Effective electron mass and minimum direct gap computed for crystals that contain tin

Here are 7 crystals that contain tin with their effective electron mass and minimum direct gap. The values were calculated with TPSS, using VASP. Before these calculations, the structures were relaxed with LDA, which is a different method from the one used for the values here. The mean atomic mass column did not need any calculation, since it comes straight from the chemical formula.

| crystal | structure | electron mass (mₑ) | mean atomic mass (u) | minimum direct gap (eV) |
|---|---|---|---|---|
| Ge3Sn3N8 | Pm | 0.168 | 49.01 | 0.951 |
| SnSiO4 | I4_1md | 0.289 | 35.13 | 2.832 |
| ZrSnS4 | Imma | 0.485 | 56.36 | 0.496 |
| SiGeSnO6 | P2 | 0.511 | 35.05 | 3.360 |
| WSnO5 | Pmn2_1 | 0.593 | 54.65 | 1.050 |
| Li2MoSnO6 | R-3 | 1.111 | 32.45 | 2.855 |
| Sr2TiSnO6 | P4mm | 2.946 | 43.78 | 3.454 |

- Of the crystals in the table, Sr2TiSnO6 has the largest effective electron mass (2.946 mₑ) and Ge3Sn3N8 the smallest effective electron mass (0.168 mₑ).
- As a rough guide, the crystals whose effective electron mass is larger are mostly also the ones whose minimum direct gap is larger.
- The tendency does not hold for ZrSnS4 and Ge3Sn3N8. Although ZrSnS4 has a larger effective electron mass (0.485 mₑ against 0.168 mₑ), its minimum direct gap (0.496 eV) is smaller than that of Ge3Sn3N8 (0.951 eV).